In the table, 7 point defects in crystals that contain bismuth appear with their maximum shift of a host atom, maximum gap near the Fermi level and defect formation energy. Each value was calculated with rVV10 in the unnamed code.

| crystal | crystal structure | defect | max. shift of a host atom (Å) | max. gap near the Fermi level (eV) | defect formation energy (eV) |
|---|---|---|---|---|---|
| GeBi3SbSe7 | P3m1 | Sb-on-Se antisite (site 5 of 7), cell of 36 atoms | 0.081 | 0.22 | 1.6 |
| Ge2BiSbTe5 | R3m | F interstitial, cell of 37 atoms | 1.122 | 0.28 | -2.1 |
| GeBi2Te4 | R-3m | Cu interstitial, cell of 29 atoms | 0.685 | 0.31 | 0.9 |
| Bi4Te3Se3 | R3m | Te vacancy (site 1 of 3), cell of 29 atoms | 0.211 | 0.31 | 1.6 |
| Bi2Sb2Te5S | Cm | Sb interstitial, cell of 31 atoms | 0.421 | 0.34 | 2.3 |
| GeBi2Sb2Te7 | P3m1 | Sb vacancy (site 1 of 2), cell of 35 atoms | 0.135 | 0.39 | 2.0 |
| In2Bi2As3Br3 | – | As-on-In antisite (next to 1 As and 5 Br), sheet, cell of 20 atoms | 0.670 | 0.48 | 1.3 |

The defect formation energy was highest for the Sb interstitial in Bi2Sb2Te5S and lowest for the F interstitial in Ge2BiSbTe5, with values of 2.3 eV and -2.1 eV. Crystals with a larger maximum shift of a host atom mostly had a lower defect formation energy, though the tendency was not strict. This did not hold for the Sb interstitial in Bi2Sb2Te5S and the Sb-on-Se antisite in GeBi3SbSe7. Although the maximum shift of a host atom was larger for the Sb interstitial in Bi2Sb2Te5S (0.421 Å) than for the Sb-on-Se antisite in GeBi3SbSe7 (0.081 Å), the defect formation energy of the Sb interstitial in Bi2Sb2Te5S (2.3 eV) was higher than that of the Sb-on-Se antisite in GeBi3SbSe7 (1.6 eV). The defect energies were computed for neutral defects, with atoms exchanged with the pure elements.